We calculate maximum zone-centre phonon frequency without LO shift, lattice parameter b and lattice parameter a for 6 crystals of space group Immm that contain palladium with EAM, running LAMMPS, and list the results below.

```
crystal  max. phonon at Γ, no LO shift (cm⁻¹)  b (Å)   a (Å)
AuPd2                                     167  3.953  2.7998
Pd3Pt2                                    196  3.905  2.7397
Ni2Pd                                     244  3.599  2.6240
Ni5Pd2                                    279  3.565  2.6063
Co4Pd                                     284  3.555  2.5965
Ni4Pd                                     285  3.542  2.5713
```

Among these crystals, AuPd2 shows the largest lattice parameter a (2.7998 Å), while Ni4Pd shows the smallest (2.5713 Å). Reading the table by increasing lattice parameter a gives the crystals in order of decreasing maximum zone-centre phonon frequency without LO shift, entry for entry. We split the table: 3 crystals contain nickel and average 2.6005 Å for the lattice parameter a, the remaining ones 2.7120 Å.